# Calculated band gap and mean nearest-neighbour distance for crystals that contain nitrogen

The table below gives band gap and mean nearest-neighbour distance for 10 crystals that contain nitrogen, all calculated with r2SCAN+D3(BJ) using the unnamed plane-wave code.

```
crystal              band gap (eV)  mean nearest-neighbour distance (Å)
Ti3AlN2 (P6_3/mmc)            0.00                                2.193
H7C14N2F (P-1)                0.26                                1.183
Y3Sc4N7 (C2/m)                0.42                                2.260
NiH12C12N2Cl4 (P-1)           0.75                                1.275
MgZn2N2 (P-3m1)               0.78                                2.074
B3PN2 (Amm2)                  1.00                                1.561
HC4BrN (P-1)                  1.62                                1.342
ScInN2 (C2/m)                 1.85                                2.256
Si2Ge3SnN8 (Pm)               2.77                                1.789
AlBN2 (Imm2)                  2.93                                1.622
```

Mean nearest-neighbour distance ranges from 1.183 Å for H7C14N2F up to 2.260 Å for Y3Sc4N7. I looked for a link between band gap and mean nearest-neighbour distance here and did not find a clear one.